This table holds calculated density and volume per atom for 11 crystals of three elements. The method was PBE, run in VASP 6.6.1. Unlike the other values, the mean atomic mass is simply worked out from the formula.

| crystal | structure | mean atomic mass (u) | density (g/cm³) | volume per atom (Å³) |
|---|---|---|---|---|
| Rb3LuBe2 | P6/mmm | 75 | 3.3 | 38.2 |
| MgPtS3 | cubic perovskite | 63 | 4.9 | 21.5 |
| Hf3SnS4 | I4/mmm | 98 | 6.6 | 24.7 |
| NbSnSe4 | Cmmm | 88 | 5.4 | 27.1 |
| La3ScAs4 | Pm-3m | 95 | 5.7 | 27.8 |
| SrInCl3 | R-3c | 62 | 2.9 | 35.8 |
| Ti5Si2S | I4/mmm | 41 | 3.9 | 17.3 |
| Hf2TaO3 | P-4m2 | 98 | 12.3 | 13.1 |
| AlGa3Sb2 | P-4m2 | 80 | 5.3 | 24.8 |
| Ga4PtRu | F-43m | 96 | 10.3 | 15.5 |
| In2SbN3 | P-6m2 | 66 | 6.0 | 18.1 |

Of all the crystals here, Rb3LuBe2 has the largest volume per atom: 38.2 Å³. At the other end sits Hf2TaO3, with 13.1 Å³. Crystals with a higher density tend to have a smaller volume per atom. The rule is not strict. La3ScAs4 and Ti5Si2S break the pattern. With 5.7 g/cm³ against 3.9 g/cm³, La3ScAs4 has the higher density. Its volume per atom of 27.8 Å³ is larger than the 17.3 Å³ of Ti5Si2S. La3ScAs4 is the denser crystal, though its volume per atom is larger. That comes down to atomic mass. The average is 95 u for La3ScAs4 and 41 u for Ti5Si2S. Mass divided by volume per atom gives the density.

As a rule, PBE gives slightly large volumes. The densities are then slightly too low.